### Table of maximum atomic spin moment and volume per atom for crystals of space group Pm-3m

For 9 crystals of space group Pm-3m, the table gives the maximum atomic spin moment and volume per atom calculated with PBEsol in VASP.

```
crystal   max. spin moment of an atom (μB)  volume per atom (Å³)
MgFe3O4                                3.6                 9.559
AlFe3H                                 2.1                 9.616
CdNi3O4                                1.5                10.157
TiCo3C                                 0.2                10.233
Fe13Si3                                2.4                10.650
MnAlCo2                                2.5                11.152
Mn3PdN                                 2.8                11.503
Cr3GaP                                 2.0                15.087
CoNi3Pt8                               2.0                15.291
```

With 15.291 Å³, CoNi3Pt8 has the largest volume per atom listed, while MgFe3O4 has the smallest at 9.559 Å³. There is no clear link between volume per atom and maximum atomic spin moment among these crystals. Averaged over the 3 crystals that contain iron, the volume per atom is 9.942 Å³. For the rest it is 12.237 Å³. Close in volume per atom (9.559 Å³ and 9.616 Å³), MgFe3O4 and AlFe3H are clearly apart in maximum atomic spin moment (3.6 μB and 2.1 μB).